This table contains 17 crystals that contain oxygen with their net spin moments per atom, calculated with LDA+U in VASP. Input structures: relaxed with PBEsol. Mean atomic masses are obtained from the formulas and are independent of the calculations.

```json
[
  {"crystal": "BaY2MnO5", "structure": "Immm", "mean atomic mass (u)": 50, "net moment per atom (μB)": 0.539},
  {"crystal": "MnP2O6", "structure": "P-31m", "mean atomic mass (u)": 24, "net moment per atom (μB)": 0.556},
  {"crystal": "Mn4ZnCdO8", "structure": "F222", "mean atomic mass (u)": 38, "net moment per atom (μB)": 0.000},
  {"crystal": "Ti2VWO8", "structure": "Pm", "mean atomic mass (u)": 38, "net moment per atom (μB)": 0.172},
  {"crystal": "Mn2O3", "structure": "R-3c", "mean atomic mass (u)": 32, "net moment per atom (μB)": 1.600},
  {"crystal": "MnSnO3", "structure": "R-3", "mean atomic mass (u)": 44, "net moment per atom (μB)": 0.000},
  {"crystal": "FeSbO3", "structure": "R3c", "mean atomic mass (u)": 45, "net moment per atom (μB)": 0.000},
  {"crystal": "Eu3In2O5F2", "structure": "I4/mmm", "mean atomic mass (u)": 67, "net moment per atom (μB)": 1.747},
  {"crystal": "TiTaO4", "structure": "Cmmm", "mean atomic mass (u)": 49, "net moment per atom (μB)": 0.100},
  {"crystal": "BaY2FeO5", "structure": "Immm", "mean atomic mass (u)": 50, "net moment per atom (μB)": 0.445},
  {"crystal": "Nb2MnO6", "structure": "P4_2/mnm", "mean atomic mass (u)": 37, "net moment per atom (μB)": 0.556},
  {"crystal": "Ti2NbMoO8", "structure": "C2/m", "mean atomic mass (u)": 34, "net moment per atom (μB)": 0.207},
  {"crystal": "Gd2O3", "structure": "P-4m2", "mean atomic mass (u)": 72, "net moment per atom (μB)": 2.800},
  {"crystal": "GdGa3O6", "structure": "R3", "mean atomic mass (u)": 46, "net moment per atom (μB)": 0.700},
  {"crystal": "TiTaV2O8", "structure": "Cm", "mean atomic mass (u)": 38, "net moment per atom (μB)": 0.250},
  {"crystal": "HfTiV2O8", "structure": "Cm", "mean atomic mass (u)": 38, "net moment per atom (μB)": 0.167},
  {"crystal": "MnAsPO6", "structure": "P312", "mean atomic mass (u)": 29, "net moment per atom (μB)": 0.556}
]
```

Mean atomic mass and net spin moment per atom show no clear relation in this table.